Calculated density of states near the Fermi level and defect formation energy of point defects in crystals that contain molybdenum

We collect here the density of states near the Fermi level and defect formation energy of 9 point defects in crystals that contain molybdenum. Each value was computed with r2SCAN+D3(BJ) using VASP.

| crystal | crystal structure | defect | DOS within 0.4 eV of the Fermi level (states/eV per atom) | defect formation energy (eV) |
|---|---|---|---|---|
| TiMoS4 | R3m | Mo interstitial, cell of 25 atoms | 0.27 | 0.182 |
| TaMoSe2S2 | R3m | Se vacancy (next to 3 Ta), cell of 23 atoms | 0.19 | 2.400 |
| MoTe2 | P2_1/m | Te vacancy (site 1 of 4), cell of 23 atoms | 0.37 | 2.595 |
| NbWMo2S8 | Imm2 | S vacancy (site 4 of 4), cell of 23 atoms | 0.20 | 3.357 |
| NbW2MoS8 | P3m1 | S vacancy (site 7 of 8), cell of 35 atoms | 0.23 | 3.418 |
| TaWMo2S8 | Imm2 | S vacancy (site 2 of 4), cell of 23 atoms | 0.28 | 3.510 |
| Nb2WMoSe8 | Pmm2 | Nb vacancy (site 1 of 2), cell of 23 atoms | 0.40 | 5.304 |
| NbWMo2Se8 | Pmm2 | Mo vacancy (site 2 of 2), cell of 23 atoms | 0.59 | 5.652 |
| Ta2WMoS8 | Pmm2 | Ta vacancy (site 2 of 2), cell of 23 atoms | 0.47 | 6.980 |

Where the defect formation energy is higher, the density of states near the Fermi level is usually higher as well. One exception concerns the S vacancy in NbWMo2S8 and the Mo interstitial in TiMoS4. Of the two, the S vacancy in NbWMo2S8 has the higher defect formation energy, at 3.357 eV compared with 0.182 eV. Its density of states near the Fermi level of 0.20 states/eV per atom is nevertheless lower than the 0.27 states/eV per atom found for the Mo interstitial in TiMoS4. The Ta vacancy in Ta2WMoS8 shows the highest defect formation energy in the table, with 6.980 eV. The Mo interstitial in TiMoS4 lies at the other end, with 0.182 eV. All defects considered here carry no charge. Atoms are exchanged with the pure elements in computing their energies.